This file holds densities of states near the Fermi level for 14 crystals that contain platinum. The values come from PBEsol calculations run in SIESTA. Before these calculations, all structures had been relaxed with PBE. Note on mean atomic mass: it is derived from the formula alone.

```
crystal,mean atomic mass (u),DOS within 0.2 eV of the Fermi level (states/eV per atom)
Pt3Te4 (R-3m),157,0.3
PdPt (R-3m),151,2.0
Pt4SiGe (P-6m2),147,0.5
Pt4SiGe (C2/m),147,0.3
NiPt (P4/nmm),127,1.6
Pt2SiGe (Pmma),123,0.2
Pt2SiGe (Pmc2_1),123,0.2
Pt4Si3Ge (Pm),117,0.2
Mn5Pt2Re (P4/mmm),106,0.8
Fe2Co3Pt2 (I4/mmm),97,1.1
Fe3Pd2Pt (P4/mmm),96,0.7
FeNi2Pt (P3m1),92,1.2
NiPtSi2 (Pmc2_1),77,0.2
Ni3Pd2PtSi3 (Amm2),74,0.3
```

For the 7 crystals that contain silicon, the density of states near the Fermi level averages 0.3 states/eV per atom. For the remaining crystals it averages 1.1 states/eV per atom. Knowing the mean atomic mass of a crystal here does not help predict its density of states near the Fermi level.